Each row of the table is one of 11 point defects in crystals that contain silicon. The columns hold maximum gap near the Fermi level, maximum atomic spin moment, change in volume per atom and distance to the site's neighbours, and these were computed in VASP 6.6.1 with PBEsol.

```
crystal    crystal structure                      defect  max. gap near the Fermi level (eV)  max. spin moment of an atom (μB)  change in volume (%)  mean distance to neighbours (Å)
ZrSiO4                 F-43m   B-doped, cell of 24 atoms                                4.66                             0.172                -3.689                            1.462
Si3N4                  I-43d   B-doped, cell of 28 atoms                                3.53                             0.073                -2.577                            1.602
SiO2                      C2   F-doped, cell of 36 atoms                                2.56                             0.136                -1.662                            1.856
MgZnSiO4                  Cm   B-doped, cell of 28 atoms                                2.56                             0.265                -1.594                            1.625
KLaSiS4               P2_1/m                    12.5% Cl                                1.09                             0.178                 0.618                            2.863
SrSi6N8                 Imm2                     6.25% C                                1.86                             0.325                 0.867                            1.783
ScInSi2O7                 C2                     7.14% N                                2.05                             0.496                 0.895                            1.679
ZnHgSiSe4                I-4  Bi-doped, cell of 35 atoms                                0.86                             0.121                 2.578                            2.735
SnSiO4                  P2_1  Ga-doped, cell of 24 atoms                                2.75                             0.120                 2.608                            2.082
Na2CdSiO4             C222_1  In-doped, cell of 32 atoms                                2.15                             0.125                 3.247                            2.042
Hf3Si3N8                  C2  In-doped, cell of 28 atoms                                2.04                             0.146                 4.589                            2.206
```

The distance to the site's neighbours and the maximum gap near the Fermi level tend to move in opposite directions. A crystal with a larger distance to the site's neighbours usually has a smaller maximum gap near the Fermi level. The tendency does not hold everywhere. Take Ga-doped SnSiO4 and ScInSi2O7 with 7.14% N. The distance to the site's neighbours of Ga-doped SnSiO4 is 2.082 Å and that of ScInSi2O7 with 7.14% N is 1.679 Å, so Ga-doped SnSiO4 has the larger distance to the site's neighbours. Even so, the maximum gap near the Fermi level of Ga-doped SnSiO4 is larger than that of ScInSi2O7 with 7.14% N, 2.75 eV compared with 2.05 eV. The 6 crystals that contain oxygen have a mean maximum gap near the Fermi level of 2.79 eV. For the rest, the mean is 1.88 eV. Of all the crystals here, B-doped ZrSiO4 has the largest maximum gap near the Fermi level, with 4.66 eV. The smallest maximum gap near the Fermi level is found for Bi-doped ZnHgSiSe4, with 0.86 eV.